# Calculated Young's modulus, elastic constant C44, elastic constant C12 and Poisson's ratio for crystals that contain iron

This table holds calculated values of Young's modulus, elastic constant C44, elastic constant C12 and Poisson's ratio for 12 crystals that contain iron. The calculations used SevenNet-l3i5 and were run in SevenNet.

```
crystal             Young's modulus (GPa)  C44 (GPa)  C12 (GPa)  Poisson's ratio
AlGaFePd (P4mm)                    154.72      73.89      168.5             0.37
Fe2Pd3Pt3 (P4mm)                   188.07      80.33      182.7             0.36
Fe2Co3Pt3 (P4mm)                   206.64     101.49      218.6             0.34
Fe2Co2Ni (R3m)                     210.51      54.71      114.2             0.27
FePdSi4 (R-3m)                      50.08      37.46      136.4             0.44
TaFe2W (Heusler)                    81.00      79.33      222.1             0.44
Fe2Ni (I4/mmm)                     166.21     115.35       90.8             0.33
FePd3 (Cu3Au type)                 187.25      86.37      152.1             0.33
Ti2MnFe (P4/mmm)                   145.12      39.11      169.4             0.39
FeIr3 (Cu3Au type)                 361.04     187.64      225.9             0.29
Fe3Pt (Cu3Au type)                  85.45      58.12      153.4             0.41
LaFeSO2 (P4/mmm)                   119.11      21.48      153.5             0.31
```

As the Young's modulus grows, the Poisson's ratio tends to fall, though not in every case. Fe2Pd3Pt3 and LaFeSO2 go against this tendency. Fe2Pd3Pt3 has the higher Young's modulus (188.07 GPa against 119.11 GPa), yet its Poisson's ratio, 0.36, is higher than that of LaFeSO2, 0.31.